Computed maximum atomic spin moment and density of states near the Fermi level for crystals that contain sulfur

Runs in SIESTA 5.4.2 with vdW-DF2 gave the maximum atomic spin moment and density of states near the Fermi level of the 8 crystals that contain sulfur listed in the table. Structures used here came from an earlier relaxation with PBE+D3(BJ). Mean atomic masses were taken from the formulas, not from the calculations.

| crystal | max. spin moment of an atom (μB) | DOS within 0.2 eV of the Fermi level (states/eV per atom) | mean atomic mass (u) |
|---|---|---|---|
| ZrVSe2S2 (Pm) | 1.29 | 0.46 | 60.70 |
| VPtS4 (C2/m) | 1.23 | 0.37 | 62.38 |
| VSnSe2S2 (C2/m) | 1.05 | 0.58 | 65.29 |
| TaVSe2S2 (P3m1) | 0.95 | 0.57 | 75.66 |
| VMoSeS3 (P3m1) | 0.93 | 0.18 | 53.67 |
| VReTeS3 (P3m1) | 0.71 | 0.67 | 76.82 |
| ReWTeS3 (P3m1) | 0.00 | 0.44 | 98.97 |
| TaReSe2S2 (P3m1) | 0.00 | 0.76 | 98.20 |

The table showed a tendency for the mean atomic mass to be lower in crystals whose maximum atomic spin moment was larger. VPtS4 and VMoSeS3 were one exception. Although VPtS4 had the larger maximum atomic spin moment (1.23 μB, against 0.93 μB for VMoSeS3), its mean atomic mass of 62.38 u was higher than the 53.67 u of VMoSeS3. Averaged over the 3 crystals that contain rhenium, the maximum atomic spin moment was 0.24 μB, against 1.09 μB for the rest.